A comparison of minimum optical phonon frequency, mean nearest-neighbour distance, elastic constant C33 and elastic constant C13 across crystals of space group P-3m1 that contain oxygen

For 7 crystals of space group P-3m1 that contain oxygen, the minimum optical phonon frequency, mean nearest-neighbour distance, elastic constant C33 and elastic constant C13 were calculated with MACE-MPA-0, using MACE 0.3.16, and the results are collected in the following table.

| crystal | min. optical phonon at Γ (cm⁻¹) | mean nearest-neighbour distance (Å) | C33 (GPa) | C13 (GPa) |
|---|---|---|---|---|
| HfV2O6 | 91 | 2.0379 | 324.30 | 209.1 |
| LuInCu2O4 | 33 | 1.9457 | 271.10 | 88.8 |
| ScGa2InO6 | 94 | 2.0026 | 239.12 | 120.1 |
| MoTe2O9 | -140 | 1.9135 | 238.70 | 117.3 |
| ZrTi2Pb3O9 | -128 | 2.1128 | 204.38 | 67.7 |
| Ba2MnSnO6 | 40 | 2.1549 | 195.94 | 17.6 |
| ScBi3O6 | -133 | 2.2832 | 121.42 | 59.6 |

A higher elastic constant C33 is, for the most part, accompanied by a smaller mean nearest-neighbour distance. HfV2O6 departs from this tendency. Its elastic constant C33 is higher than that of MoTe2O9 (324.30 GPa against 238.70 GPa), yet its mean nearest-neighbour distance is larger (2.0379 Å against 1.9135 Å).

By the usual convention, imaginary phonon frequencies appear in the table as negative numbers. Any such entry signals that the structure is unstable in this arrangement.